Each row of the table is one of 12 crystals of space group P-3m1, and the columns give the minimum optical phonon frequency and volume per atom. These values were obtained by calculation with r2SCAN+D3(BJ) in VASP.

| crystal | min. optical phonon at Γ (cm⁻¹) | volume per atom (Å³) |
|---|---|---|
| ZrSnS4 | 28 | 22.8 |
| BTe | 95 | 21.0 |
| ZrTiS4 | 35 | 20.9 |
| Mg2Ga2Te2S3 | 37 | 23.7 |
| BSe | 132 | 16.2 |
| HfSnSe4 | 20 | 25.7 |
| BeTe | 44 | 23.4 |
| BS | 211 | 13.8 |
| HfTiS4 | 32 | 20.7 |
| BeSe | 96 | 18.3 |
| Al2SeS | 23 | 23.2 |
| Mg2Al2Te2S3 | 32 | 23.8 |

There is a tendency here, though not a strict law. A larger volume per atom generally goes with a lower minimum optical phonon frequency. BeTe and HfTiS4 run against this tendency. BeTe has the larger volume per atom of the two (23.4 Å³ and 20.7 Å³), while its minimum optical phonon frequency is higher (44 cm⁻¹ and 32 cm⁻¹). If we take only the crystals that contain boron, there are 3 of them, and their mean volume per atom is 17.0 Å³. The remaining ones come to 22.5 Å³.